Table of crystals of four elements with formation energy, volume per atom and density of states near the Fermi level

Here we collect formation energy, volume per atom and density of states near the Fermi level of 10 crystals of four elements, each value calculated with LDA using VASP 6.6.1.

```
crystal              formation energy (eV/atom)  volume per atom (Å³)  DOS within 0.2 eV of the Fermi level (states/eV per atom)
LiNiBC (P4/nmm)                           0.536                10.428                                                      0.589
MgHgPd2O4 (C2/m)                         -1.002                12.513                                                      0.586
Ta2V2SiC3 (R3m)                          -0.522                11.123                                                      0.573
Mg2Co3Ni3C2 (P-4m2)                      -0.187                10.248                                                      0.560
CoPdPtSi3 (P4mm)                         -0.368                12.616                                                      0.504
TaNbVC3 (I4mm)                           -0.559                10.229                                                      0.420
FeCoNi2B4 (Pm)                           -0.445                 7.533                                                      0.397
TaNbCN (P4/mmm)                          -1.004                10.587                                                      0.394
Mg2SnPBr3 (P4/mmm)                       -1.011                24.299                                                      0.147
AlB3PN3 (P3m1)                           -1.036                 8.200                                                      0.101
```

We find no clear link between the density of states near the Fermi level and the volume per atom for these crystals. Among these crystals, 3 contain magnesium. Their volume per atom averages 15.687 Å³, while the rest average 10.102 Å³. Among these crystals, Mg2SnPBr3 shows the largest volume per atom (24.299 Å³), while FeCoNi2B4 shows the smallest (7.533 Å³).